The table lists the surface energy and mean nearest-neighbour distance of 11 films that contain antimony. We calculate all values with PET-MAD-S 1.6 in UPET 0.3.1.

```
crystal           crystal structure    film  surface energy (J/m²)  mean nearest-neighbour distance (Å)
GaBSbAs(11-20)                  R3m   3.8 Å                  0.670                               2.1546
BSb(110)                zinc blende   9.3 Å                  1.381                               2.2346
Ga3SbP2(11-20)                 P3m1   6.0 Å                  0.684                               2.3904
NiSb2(001)                     Pnnm   5.8 Å                  0.993                               2.4472
In5SbAsP3(11-20)                R3m   4.3 Å                  0.495                               2.5488
AlIn2Sb2P(11-20)               P3m1   8.7 Å                  0.377                               2.5977
GaSb(110)               zinc blende   4.3 Å                  0.477                               2.6162
InAlSb2(11-20)                 P3m1   4.5 Å                  0.433                               2.6595
PdSbTe(001)                   P2_13  13.3 Å                  0.394                               2.6862
Ge2Sb2Te5(010)                   Cm   9.2 Å                  0.214                               2.7936
GaAlSb2(010)                     Cm   5.5 Å                  0.260                               2.8078
```

Most crystals follow one pattern here: the higher the surface energy, the smaller the mean nearest-neighbour distance. The trend breaks for NiSb2(001) and GaBSbAs(11-20). Although the surface energy of NiSb2(001) is higher (0.993 J/m², compared with 0.670 J/m² for GaBSbAs(11-20)), the mean nearest-neighbour distance of NiSb2(001) is larger (2.4472 Å, compared with 2.1546 Å).

The same happens with InAlSb2(11-20) and AlIn2Sb2P(11-20). InAlSb2(11-20) has the higher surface energy, at 0.433 J/m² compared with 0.377 J/m² for AlIn2Sb2P(11-20), but its mean nearest-neighbour distance is larger, at 2.6595 Å against 2.5977 Å. Of all the crystals here, GaAlSb2(010) shows the largest mean nearest-neighbour distance, at 2.8078 Å, while GaBSbAs(11-20) shows the smallest mean nearest-neighbour distance, at 2.1546 Å.